Copper vacancies: defect formation energy and density of states near the Fermi level

The calculations cover 7 copper vacancies. They were run with PBEsol in VASP 6.6.1. The table collects the resulting defect formation energy and density of states near the Fermi level.

<table>
<tr><th>crystal</th><th>crystal structure</th><th>defect</th><th>defect formation energy (eV)</th><th>DOS within 0.4 eV of the Fermi level (states/eV per atom)</th></tr>
<tr><td>Ti2AlCu</td><td>Pmmm</td><td>Cu vacancy, cell of 31 atoms</td><td>2.146</td><td>1.0</td></tr>
<tr><td>AlCuRu</td><td>Fmmm</td><td>Cu vacancy, cell of 23 atoms</td><td>0.679</td><td>0.6</td></tr>
<tr><td>TiAl2Cu</td><td>P4/mmm</td><td>Cu vacancy, cell of 31 atoms</td><td>0.526</td><td>0.5</td></tr>
<tr><td>CaCu5</td><td>P6/mmm</td><td>Cu vacancy (8-fold site), cell of 35 atoms</td><td>1.066</td><td>0.4</td></tr>
<tr><td>Al3Ni2Cu</td><td>Cmmm</td><td>Cu vacancy, cell of 23 atoms</td><td>0.383</td><td>0.3</td></tr>
<tr><td>Cu6GeSn</td><td>Pmm2</td><td>Cu vacancy (site 4 of 4), cell of 31 atoms</td><td>0.534</td><td>0.3</td></tr>
<tr><td>AlCuAg</td><td>Imm2</td><td>Cu vacancy, cell of 26 atoms</td><td>0.444</td><td>0.2</td></tr>
</table>

The defect formation energy and the density of states near the Fermi level tend to go together. A higher defect formation energy mostly comes with a higher density of states near the Fermi level. An exception appears with the Cu vacancy in CaCu5 and the Cu vacancy in AlCuRu. Of the two, the Cu vacancy in CaCu5 has the higher defect formation energy: 1.066 eV versus 0.679 eV. Its density of states near the Fermi level, however, is lower: 0.4 states/eV per atom versus 0.6 states/eV per atom.

Each defect is neutral. The reference for its energy is exchange of atoms with the pure elements.